## Crystals that contain oxygen and their calculated effective hole mass and band gap

The effective hole mass and band gap of the 9 crystals that contain oxygen in the following table are calculated values, obtained with PBE as implemented in CP2K. Each structure entered these calculations after a prior relaxation with r2SCAN. The mean atomic mass is fixed by the formula of each crystal and is therefore not a calculated quantity.

```json
[
  {"crystal": "BiSbO4 (Cmmm)", "hole mass (mₑ)": 0.697, "band gap (eV)": 0.9, "mean atomic mass (u)": 65.8},
  {"crystal": "Lu2TaNbO8 (Immm)", "hole mass (mₑ)": 3.265, "band gap (eV)": 2.3, "mean atomic mass (u)": 62.6},
  {"crystal": "Ti2SnPbO6 (P4/mmm)", "hole mass (mₑ)": 0.357, "band gap (eV)": 1.1, "mean atomic mass (u)": 51.8},
  {"crystal": "K3NaW2O6 (P-3)", "hole mass (mₑ)": 2.808, "band gap (eV)": 2.1, "mean atomic mass (u)": 50.3},
  {"crystal": "SiGeSn4O8 (P3m1)", "hole mass (mₑ)": 0.896, "band gap (eV)": 1.4, "mean atomic mass (u)": 50.3},
  {"crystal": "LiTiSnBiO6 (R3)", "hole mass (mₑ)": 2.131, "band gap (eV)": 2.1, "mean atomic mass (u)": 47.8},
  {"crystal": "TaNb5O15 (P1)", "hole mass (mₑ)": 1.982, "band gap (eV)": 2.6, "mean atomic mass (u)": 42.2},
  {"crystal": "SnSiO3 (P2/c)", "hole mass (mₑ)": 1.286, "band gap (eV)": 2.5, "mean atomic mass (u)": 39.0},
  {"crystal": "KScZr2O6 (Pmm2)", "hole mass (mₑ)": 1.917, "band gap (eV)": 3.0, "mean atomic mass (u)": 36.2}
]
```

- The band gap ranges from 0.9 eV for BiSbO4 up to 3.0 eV for KScZr2O6.
- There is a general tendency for the band gap to be smaller in crystals whose mean atomic mass is higher.
- Lu2TaNbO8 and SiGeSn4O8 go against this: Lu2TaNbO8 has the higher mean atomic mass of the two (62.6 u against 50.3 u), yet its band gap is larger (2.3 eV against 1.4 eV).